The table below lists the defect formation energy and maximum shift of a host atom of 18 potassium vacancies, all calculated with MACE-MPA-0 in MACE 0.3.16.

| crystal | crystal structure | defect | defect formation energy (eV) | max. shift of a host atom (Å) |
|---|---|---|---|---|
| KTaO3 | P4/mmm | K vacancy, −1% biaxial strain in the (001) plane, cell of 29 atoms | 3.4 | 0.0 |
| KNbO3 | R3m | K vacancy, cell of 34 atoms | 3.6 | 0.0 |
| K3Ta2NbO9 | P4/mmm | K vacancy (site 2 of 2), cell of 29 atoms | 3.6 | 0.0 |
| KPd2O3 | R-3m | K vacancy, cell of 23 atoms | 2.6 | 0.1 |
| K2NbSbO6 | Pmm2 | K vacancy, cell of 39 atoms | 4.0 | 0.1 |
| KMgBi | P4/nmm | K vacancy, cell of 23 atoms | 1.3 | 0.1 |
| KLuS2 | R-3m | K vacancy, cell of 27 atoms | 2.3 | 0.1 |
| K2MgZnF6 | Fm-3m | K vacancy, cell of 29 atoms | 5.0 | 0.1 |
| KHgSb | P6_3/mmc | K vacancy, cell of 23 atoms | 1.5 | 0.1 |
| K3Mn2Cl7 | I4/mmm | K vacancy (12-fold site), cell of 23 atoms | 3.3 | 0.1 |
| KFe2As2 | I4/mmm | K vacancy, cell of 24 atoms | 1.5 | 0.1 |
| K2TaNbO6 | P4/mmm | K vacancy, cell of 39 atoms | 3.3 | 0.1 |
| KMgAs | Pmmn | K vacancy, −3% biaxial strain in the (100) plane, cell of 23 atoms | 1.2 | 0.2 |
| KNb2CuO6 | R32 | K vacancy, cell of 39 atoms | 2.0 | 0.2 |
| K2S | antifluorite | K vacancy, cell of 23 atoms | 1.5 | 0.2 |
| CsKBr2 | R-3m | K vacancy, cell of 27 atoms | 2.9 | 0.4 |
| K3BrCl2 | P-6m2 | K vacancy (next to 3 Br and 3 Cl), cell of 23 atoms | 4.0 | 0.4 |
| KAgGeF6 | F-43m | K vacancy, cell of 35 atoms | 4.5 | 0.5 |

Of the crystals listed, the K vacancy in K2MgZnF6 has the highest defect formation energy, at 5.0 eV, whilst the K vacancy in KMgAs has the lowest, at 1.2 eV. Defect formation energy and maximum shift of a host atom do not appear to be connected in any clear way across these crystals.